Minimum optical phonon frequency, elastic constant C13 and transverse speed of sound for crystals of space group P3m1

This memo covers 9 crystals of space group P3m1. Their minimum optical phonon frequency, elastic constant C13 and transverse speed of sound were calculated with MACE using MACE-MPA-0, and the results are tabulated below. The mean atomic mass is derived from the formula, not from the calculations.

| crystal | min. optical phonon at Γ (cm⁻¹) | C13 (GPa) | mean atomic mass (u) | transverse speed of sound (km/s) |
|---|---|---|---|---|
| TaCoRe | 51.2 | 173.9 | 142.03 | 1.918 |
| ZnCd2S3 | 35.9 | 35.8 | 64.40 | 2.022 |
| AlWMoC | 100.1 | 136.8 | 79.70 | 3.088 |
| Cd2Hg2SeS3 | 20.0 | 32.2 | 100.14 | 1.496 |
| TaNb2CN2 | 111.8 | 201.6 | 67.80 | 3.557 |
| CoIrRu2 | 38.7 | 170.7 | 113.32 | 3.468 |
| NbAlMo | 160.0 | 137.5 | 71.95 | 2.749 |
| Ti2NbCN2 | 120.9 | 191.6 | 38.11 | 5.097 |
| LaYTe3 | 46.4 | 33.0 | 122.12 | 1.339 |

There is a general tendency for the elastic constant C13 to be higher where the minimum optical phonon frequency is higher. This does not hold for every pair. AlWMoC has the higher minimum optical phonon frequency (100.1 cm⁻¹ against 38.7 cm⁻¹ for CoIrRu2), yet its elastic constant C13 is lower: 136.8 GPa against 170.7 GPa.